## Calculated values of density and Poisson's ratio for crystals of two elements

I ran PBEsol calculations in SIESTA 5.4.2 for 8 crystals of two elements, and the table gives the density and Poisson's ratio that came out of them.

```
crystal   structure  density (g/cm³)  Poisson's ratio
SiO2         P3_221             2.73           0.1819
Ge3Sn5        P-43m             5.48           0.2644
SnO2           Pa-3             7.27           0.2844
MgAu      CsCl type            10.57           0.3253
ZnO       rock salt             7.08           0.3293
VCr       CsCl type             7.13           0.3738
Cd3Pd    Cu3Au type            10.16           0.3751
Al2Cu        I4/mmm             4.56           0.3814
```

There is no clear tendency linking the Poisson's ratios and the densities of these crystals. The Poisson's ratio ranges from 0.1819 for SiO2 to 0.3814 for Al2Cu.